### Band gaps of crystals that contain germanium

This page collects the calculated band gaps of 7 crystals that contain germanium, obtained with HSE03 in the unnamed plane-wave code. The structures were relaxed beforehand with LDA, a different method. The mean atomic mass column is derived from the formula, not computed.

```
crystal,mean atomic mass (u),band gap (eV)
LiGePO5 (Pnma),24,5.38
MgGeN2 (R3m),31,1.41
Mg4SiGe (P4/mmm),33,0.27
ZrGe3O8 (Cmmm),36,3.79
Mg8SiGe2Sn (I4/mmm),41,0.29
SiGe (wurtzite),50,0.78
In2GeS (R3m),84,0.00
```

The largest band gap belongs to LiGePO5 at 5.38 eV, the smallest band gap to In2GeS at 0.00 eV. Band gap and mean atomic mass mostly run opposite: a larger band gap usually comes with a lower mean atomic mass. Not all crystals follow this. SiGe has a larger band gap than Mg4SiGe (0.78 eV against 0.27 eV) but a higher mean atomic mass (50 u against 33 u). Averaged over the 3 crystals that contain silicon, the band gap is 0.45 eV. For the others it is 2.65 eV.